I calculated the Poisson's ratio, Debye temperature and volume per atom of 13 crystals of space group Pmm2 that contain platinum with PET-OMat-S, running UPET, and set out the values in the table below.

| crystal | Poisson's ratio | elastic Debye temperature (K) | volume per atom (Å³) |
|---|---|---|---|
| Cu4Ag3Pt | 0.37 | 252.7 | 14.55 |
| CuAuPtRu | 0.36 | 255.9 | 14.94 |
| Cu2AgPt | 0.36 | 260.3 | 14.51 |
| CoCu5AgPt | 0.36 | 294.9 | 13.00 |
| MnFe2Pd7Pt2 | 0.32 | 315.1 | 14.84 |
| NiPtW2 | 0.34 | 322.2 | 14.60 |
| Mn2Co3Pt3 | 0.15 | 335.2 | 13.11 |
| MnFe2Co7Pt2 | 0.31 | 355.9 | 12.01 |
| FeCoPt2 | 0.07 | 357.2 | 13.35 |
| MnCoNi4Pt2 | 0.29 | 383.7 | 12.44 |
| Fe2Ni4PdPt | 0.23 | 399.4 | 12.34 |
| Ti2TaPt3Rh6 | 0.26 | 427.6 | 14.74 |
| MnFeNi5Pt | 0.27 | 432.1 | 11.86 |

No crystal in the table exceeds Cu4Ag3Pt in Poisson's ratio (0.37), and none falls below FeCoPt2 (0.07). I find that Poisson's ratio and Debye temperature tend to move in opposite directions: where the Poisson's ratio is higher, the Debye temperature is usually lower. A counterexample: MnFeNi5Pt (Poisson's ratio 0.27, Debye temperature 432.1 K) and FeCoPt2 (Poisson's ratio 0.07, Debye temperature 357.2 K). The Poisson's ratio of MnFeNi5Pt is higher, yet its Debye temperature is higher. MnCoNi4Pt2 and Mn2Co3Pt3 also run against the tendency: the Poisson's ratio is 0.29 for MnCoNi4Pt2 and 0.15 for Mn2Co3Pt3, yet the Debye temperature is 383.7 K for MnCoNi4Pt2 and 335.2 K for Mn2Co3Pt3, so the Debye temperature of MnCoNi4Pt2 is higher.

Whether all of these crystals can be synthesised is not something these calculations reveal, and some of them exist only on paper.